### Oxygen vacancies: maximum shift of a host atom, defect formation energy and outward shift of the neighbours

The table lists the maximum shift of a host atom, defect formation energy and outward shift of the neighbours of 14 oxygen vacancies. All values were calculated with MACE-MPA-0 in MACE.

```
crystal	crystal structure	defect	max. shift of a host atom (Å)	defect formation energy (eV)	mean outward shift of neighbours (Å)
Mg5ZnO6	C2/m	O vacancy (next to 6 Mg), cell of 23 atoms	0.020	7.450	0.007
Ba2ZrTiO6	Fm-3m	O vacancy, cell of 29 atoms	0.118	5.452	0.096
Mg3ZnO4	R-3m	O vacancy (next to 3 Mg and 3 Zn), cell of 31 atoms	0.140	5.640	-0.042
Ba2ScTaO6	Pmm2	O vacancy (site 4 of 5), cell of 29 atoms	0.158	6.353	0.116
Zr3HfO8	Amm2	O vacancy (site 4 of 6), cell of 23 atoms	0.182	6.024	0.072
BaSr2Ti3O9	P4/mmm	O vacancy (site 1 of 4), cell of 29 atoms	0.253	5.043	0.116
Ge2N2O	Cmc2_1	O vacancy, cell of 29 atoms	0.280	3.650	-0.250
Ga3InO6	Cm	O vacancy (site 3 of 6), cell of 29 atoms	0.292	4.614	-0.011
MgAl4CuO8	F-43m	O vacancy (next to 3 Al and 1 Mg), cell of 27 atoms	0.311	6.115	0.227
CaZrTa2O8	C2	O vacancy (site 2 of 4), cell of 23 atoms	0.398	5.759	0.058
NbAlO4	Pbcn	O vacancy (next to 1 Al and 2 Nb), cell of 47 atoms	0.401	3.237	0.293
MgZn2Cd3O6	P3m1	O vacancy (site 3 of 6), cell of 35 atoms	0.457	3.562	0.027
GaInCu2O4	P-3m1	O vacancy (next to 1 Cu and 3 Ga), cell of 31 atoms	0.573	4.426	-0.044
SnSiO4	Cmmm	O vacancy (4-fold site), +1.5% biaxial strain in the (010) plane, cell of 23 atoms	0.851	3.603	-0.237
```

Crystals with a larger maximum shift of a host atom tend to have a lower defect formation energy. An exception is the O vacancy in MgAl4CuO8. Its maximum shift of a host atom of 0.311 Å is larger than the 0.118 Å of the O vacancy in Ba2ZrTiO6. Its defect formation energy of 6.115 eV is higher than the 5.452 eV of the O vacancy in Ba2ZrTiO6. The O vacancy in CaZrTa2O8 and the O vacancy in BaSr2Ti3O9 form another counterexample. The maximum shift of a host atom of the O vacancy in CaZrTa2O8 is larger (0.398 Å against 0.253 Å), while its defect formation energy is higher (5.759 eV against 5.043 eV). All defects are neutral. Their energies refer to atoms exchanged with the pure elements.